Calculated maximum atomic spin moment and substitution energy of zinc-doped crystals

The values below are maximum atomic spin moment and substitution energy of 7 zinc-doped crystals, computed with PBE as implemented in GPAW 26.7.0.

```
crystal,crystal structure,defect,max. spin moment of an atom (μB),substitution energy (eV)
AlBO3,R-3c,"Zn-doped, cell of 40 atoms",0.12,6.29
AlInS3,R32,"Zn-doped, cell of 30 atoms",0.07,1.08
CoTe2,Pnnm,"Zn-doped, cell of 24 atoms",0.00,0.56
HfMnBe24,C2/m,"Zn-doped, cell of 26 atoms",2.34,0.39
TaCo2,cubic Laves,"Zn-doped, cell of 24 atoms",0.20,0.35
MnTe,NiAs type,"Zn-doped, −3% biaxial strain in the (0001) plane, cell of 36 atoms",3.86,0.18
Co3S4,Fd-3m,"Zn-doped, cell of 28 atoms",0.69,-0.24
```

Where the substitution energy is higher, the maximum atomic spin moment is usually smaller. Zn-doped AlBO3 has a higher substitution energy than Zn-doped CoTe2 (6.29 eV against 0.56 eV), yet its maximum atomic spin moment is larger: 0.12 μB against 0.00 μB. Defect energies are for neutral defects, with atoms exchanged with the pure elements.